## Calculated effective electron mass and volume per atom for crystals of space group P-1

The table lists the effective electron mass and volume per atom of 10 crystals of space group P-1, calculated with r2SCAN in VASP.

| crystal | electron mass (mₑ) | volume per atom (Å³) |
|---|---|---|
| Ga8GeSnO16 | 0.274 | 11.29 |
| Ba4ZrHf3S12 | 0.319 | 24.68 |
| Na4Ag5P3 | 0.321 | 32.17 |
| Si2GeSnO8 | 0.342 | 9.17 |
| SrGe2O5 | 0.342 | 12.02 |
| HfSi2GeO8 | 0.510 | 9.24 |
| NaLiY2S4 | 0.527 | 21.41 |
| MnCuO2 | 1.010 | 11.47 |
| Zr7As4O8 | 1.121 | 16.78 |
| ScV2GaO8 | 2.655 | 10.22 |

No clear link between the volume per atom and the effective electron mass appears in these data. Values of effective electron mass range from 0.274 mₑ for Ga8GeSnO16 to 2.655 mₑ for ScV2GaO8.